### Calculated density of states near the Fermi level, defect formation energy and maximum shift of a host atom, cobalt vacancies

Here we collect density of states near the Fermi level, defect formation energy and maximum shift of a host atom of 9 cobalt vacancies, each value calculated with PBEsol using the unnamed plane-wave code.

```
crystal     crystal structure                                                      defect  DOS within 0.4 eV of the Fermi level (states/eV per atom)  defect formation energy (eV)  max. shift of a host atom (Å)
Hf4Co7Ge6               Im-3m                  Co vacancy (4-fold site), cell of 33 atoms                                                        0.5                          1.85                           0.07
Fe2Co3Cu3                P4mm  Co vacancy (next to 4 Co, 4 Cu and 4 Fe), cell of 31 atoms                                                        0.8                          1.65                           0.03
AlCo                CsCl type                                Co vacancy, cell of 31 atoms                                                        0.4                          0.14                           0.06
Al5Co4Pt               P4/mmm                  Co vacancy (site 2 of 2), cell of 39 atoms                                                        0.4                          1.40                           0.09
YIn5Co                 P4/mmm                                Co vacancy, cell of 27 atoms                                                        0.4                          0.67                           0.03
CaZrCo4Si4               C2/m                  Co vacancy (site 1 of 2), cell of 29 atoms                                                        0.6                          1.93                           0.25
FeCo2Pt                  Pmmm                                Co vacancy, cell of 31 atoms                                                        1.1                          1.66                           0.10
ThCoSi3                  I4mm                                Co vacancy, cell of 24 atoms                                                        0.4                          3.04                           0.09
Co3NiSi8                 R-3m                  Co vacancy (site 1 of 2), cell of 35 atoms                                                        0.2                          2.65                           0.13
```

Among these crystals, 3 contain silicon. Their maximum shift of a host atom averages 0.16 Å, while the rest average 0.06 Å. The maximum shift of a host atom and the defect formation energy tend to rise together here: a larger maximum shift of a host atom usually comes with a higher defect formation energy. Compare the Co vacancy in CaZrCo4Si4 with the Co vacancy in ThCoSi3: the maximum shift of a host atom of the Co vacancy in CaZrCo4Si4 is larger (0.25 Å against 0.09 Å), and still its defect formation energy is lower, at 1.93 eV against 3.04 eV.

We treat the defects as neutral and take their energies for atoms exchanged with the pure elements.